## Surface energy and work function calculated for films with (001) faces

All values of surface energy and work function in this table come from PBEsol calculations performed with GPAW on 16 films with (001) faces.

```
crystal        crystal structure    film  surface energy (J/m²)  work function (eV)
GeO2(001)               I4_1/amd  13.7 Å                  1.940                 6.7
Pd3B(001)                   Pnma   9.7 Å                  1.664                 5.1
OsSi(001)                  P2_13   9.5 Å                  3.003                 4.9
TaP4(001)                   C2/c  11.1 Å                  1.172                 4.9
WSiGe(001)                  C2/m   6.0 Å                  1.708                 4.9
RuSi(001)                  P2_13   7.0 Å                  2.411                 4.8
CoSi(001)                  P2_13  11.0 Å                  2.248                 4.6
NiRuGe2(001)                P2_1  14.2 Å                  2.186                 4.6
Ta2NbGe6(001)               C222   6.8 Å                  2.107                 4.4
Ag2Au3(001)                 Immm  21.5 Å                  1.190                 4.3
GaAu(001)                   Pnma   9.5 Å                  1.105                 4.3
W(001)                     Pm-3n   5.7 Å                  3.736                 4.2
In(001)                      fcc  21.1 Å                  0.476                 4.1
Ta(001)                      bcc  11.5 Å                  2.826                 3.9
ZrSi(001)                   Cmcm  13.1 Å                  2.027                 3.6
Li2AgSn2(001)           I4_1/amd   5.0 Å                  0.959                 3.4
```

With 3.736 J/m², W(001) shows the highest surface energy in the table, while the lowest surface energy, 0.476 J/m², belongs to In(001). No clear relation between the surface energy and the work function is apparent in this table.